**Crystals that contain selenium and their calculated longitudinal speed of sound, Poisson's ratio and elastic constant C33**

Calculations with MACE-MPA-0+D3(BJ), carried out in MACE 0.3.16, provide the longitudinal speed of sound, Poisson's ratio and elastic constant C33 of the 10 crystals that contain selenium listed in the table below.

```
crystal      structure  longitudinal speed of sound (km/s)  Poisson's ratio  C33 (GPa)
Mg3SeO6            R-3                                 7.8           0.2687      232.7
SrMnSeO6          P312                                 6.1           0.2953      125.5
LiGaSe2          I-42d                                 4.0           0.3002       57.9
Zn5CdSe2S4        P3m1                                 4.7           0.3369      130.3
Zn3Cd2Se2S3        R3m                                 4.3           0.3511      115.8
ZnHgTeSe           R3m                                 3.1           0.3615       85.9
Zn2Cd2TeSe3        R3m                                 3.5           0.3629       88.6
ZnHgSe2            R3m                                 3.3           0.3687       96.5
ZnHgSe2         P6_3mc                                 3.3           0.3711       95.7
CdHgSeS           P3m1                                 3.2           0.3965       80.6
```

Among these crystals, the elastic constant C33 is highest for Mg3SeO6 (232.7 GPa) and lowest for LiGaSe2 (57.9 GPa). The longitudinal speed of sound and the elastic constant C33 tend to increase together: crystals with a higher longitudinal speed of sound mostly show a higher elastic constant C33. The tendency does not hold for LiGaSe2 and ZnHgSe2 (R3m). The longitudinal speed of sound is 4.0 km/s for LiGaSe2 and 3.3 km/s for ZnHgSe2 (R3m), but the elastic constant C33 of LiGaSe2, 57.9 GPa, is lower than the 96.5 GPa of ZnHgSe2 (R3m).